### Calculated maximum atomic spin moment and maximum gap near the Fermi level of point defects in crystals that contain oxygen

The following table contains calculated values of the maximum atomic spin moment and maximum gap near the Fermi level for 12 point defects in crystals that contain oxygen. The calculations were performed in the unnamed code with r2SCAN. Prior to these calculations, all structures were relaxed with PBE.

```
crystal    crystal structure                                                              defect  max. spin moment of an atom (μB)  max. gap near the Fermi level (eV)
Sr2VGaO6               Fm-3m                                          Cl-doped, cell of 40 atoms                             0.762                               0.776
AlInCu2O4              P-3m1                                        Cu vacancy, cell of 31 atoms                             0.155                               1.054
LiCoO2                  R-3m  Sn-doped, +2% biaxial strain in the (0001) plane, cell of 52 atoms                             0.170                               1.507
ZrTi3O8                 C222                          Ti vacancy (site 1 of 2), cell of 35 atoms                             0.618                               1.516
Zr3HfO8                 Pmm2                                           V-doped, cell of 48 atoms                             0.769                               1.816
AlGa3O6                   Cm                          Ga vacancy (site 2 of 3), cell of 39 atoms                             0.733                               2.012
La2O3                  P-3m1                                                             5.56% P                             0.451                               2.571
YTaO4                   P2/c                                        Ta vacancy, cell of 23 atoms                             1.082                               2.575
MgSeO4                  Cmcm                                          Nb-doped, cell of 36 atoms                             0.300                               3.361
HfO2                  P2_1/c                                        Hf vacancy, cell of 23 atoms                             0.812                               3.488
TiO2                  C222_1                                           H-doped, cell of 36 atoms                             0.154                               3.630
Li2TaNbO6                 R3                          Li vacancy (site 1 of 2), cell of 39 atoms                             0.067                               4.514
```

The maximum gap near the Fermi level ranges from 0.776 eV for Cl-doped Sr2VGaO6 to 4.514 eV for the Li vacancy in Li2TaNbO6. Comparing maximum gap near the Fermi level with maximum atomic spin moment across the table does not reveal a consistent trend. A close match in maximum gap near the Fermi level does not imply a close match in maximum atomic spin moment. The maximum gap near the Fermi level of La2O3 with 5.56% P is 2.571 eV and that of the Ta vacancy in YTaO4 is 2.575 eV, while the corresponding maximum atomic spin moments are 0.451 μB and 1.082 μB.